The table gives band gaps of 9 crystals that contain zinc. These are calculated values, obtained with rSCAN in GPAW 26.7.0. All geometries come from a prior relaxation with PBEsol. Unlike the other columns, mean atomic mass is not a calculated value. It is set by the formula.

```
crystal                mean atomic mass (u)  band gap (eV)
Zn4TeSe3 (P-43m)                       78.3          1.611
MgZnCd2Te4 (P3m1)                     103.1          1.524
ZnO (zinc blende)                      40.7          1.140
Rb4ZnP2 (R-3m)                         67.0          1.107
SrZn2As2 (P-3m1)                       73.6          0.757
Zn2GaNiSb2 (P-4m2)                     83.8          0.000
HfTiZn2Cd2Pd2 (Pmm2)                   99.3          0.000
ZnNiSb (half-Heusler)                  81.9          0.000
ZrZnCu2 (Heusler)                      70.9          0.000
```

No clear link between the band gap and the mean atomic mass appears in these results.